This table holds calculated mean nearest-neighbour distance and work function for 15 films with (0001) faces. The calculations used PBE as implemented in GPAW 26.7.0.

| crystal | crystal structure | film | mean nearest-neighbour distance (Å) | work function (eV) |
|---|---|---|---|---|
| Cu2AgAu(0001) | – | 7 Å, Cu at the surface | 2.734 | 4.781 |
| ZnHg2(0001) | – | 7 Å, Hg at the surface | 2.633 | 3.766 |
| NbCo3(0001) | P6_3/mmc | 8.3 Å | 2.483 | 4.987 |
| Te(0001) | P3_221 | 21.9 Å | 2.860 | 4.707 |
| Rh(0001) | hcp | 4.4 Å | 2.646 | 5.146 |
| NbC(0001) | – | 9 Å, Nb at the surface | 2.100 | 3.533 |
| NbSi2(0001) | P6_422 | 11.0 Å | 2.590 | 4.070 |
| TaSiGe(0001) | P3_212 | 6.7 Å | 2.634 | 4.270 |
| Sn3Br(0001) | – | 12 Å, H-capped, Br at the surface | 2.690 | 5.700 |
| Al(0001) | – | 12 Å, Al at the surface | 2.854 | 4.116 |
| LiAg2(0001) | P-3m1 | 20.5 Å | 2.767 | 3.983 |
| Zn(0001) | hcp | 14.8 Å | 2.656 | 4.099 |
| TaSi2(0001) | P6_222 | 6.6 Å | 2.610 | 4.198 |
| TaNb2Si6(0001) | – | 13 Å, Ta at the surface | 2.599 | 4.207 |
| WSi2(0001) | P6_422 | 6.6 Å | 2.536 | 4.401 |

In this set, the mean nearest-neighbour distance is no guide to the work function. The mean nearest-neighbour distance of ZnHg2(0001) and of Rh(0001) is almost equal, 2.633 Å against 2.646 Å. The work function is not: 3.766 eV against 5.146 eV.